The table lists the formation energy, density and mean nearest-neighbour distance of 10 crystals of three elements, calculated with WC in SIESTA. The formula, not the calculation, gives the mean atomic mass.

| crystal | formation energy (eV/atom) | mean atomic mass (u) | density (g/cm³) | mean nearest-neighbour distance (Å) |
|---|---|---|---|---|
| Al5InN6 (Cm) | −1.381 | 28 | 4.075 | 1.9148 |
| Li5In3O4 (C2/m) | −1.224 | 37 | 4.110 | 1.9929 |
| NaGaSi (P4/nmm) | −0.059 | 40 | 3.200 | 2.7651 |
| TiNb7N8 (Cmmm) | −1.474 | 51 | 7.993 | 2.1653 |
| Ag3BO3 (R32) | −0.944 | 55 | 7.088 | 1.7229 |
| WSnO5 (Pm) | −1.877 | 55 | 6.702 | 1.9140 |
| AgS4I (I4_1/a) | 0.177 | 61 | 3.753 | 2.3033 |
| GaCu6Sn (P-3m1) | −0.047 | 71 | 9.085 | 2.5528 |
| Si2SnPb (P3m1) | 0.325 | 96 | 5.533 | 2.6364 |
| CuAuI2 (P3m1) | −0.046 | 129 | 7.014 | 2.6516 |

Crystals with a higher formation energy mostly have a larger mean nearest-neighbour distance. Ag3BO3 is an exception: its formation energy is higher than that of TiNb7N8 (−0.944 eV/atom against −1.474 eV/atom), yet its mean nearest-neighbour distance is smaller (1.7229 Å against 2.1653 Å). Likewise, the formation energy of AgS4I is higher than that of NaGaSi (0.177 eV/atom against −0.059 eV/atom), while its mean nearest-neighbour distance is smaller (2.3033 Å against 2.7651 Å). NaGaSi has the largest mean nearest-neighbour distance in the table (2.7651 Å), Ag3BO3 the smallest mean nearest-neighbour distance (1.7229 Å).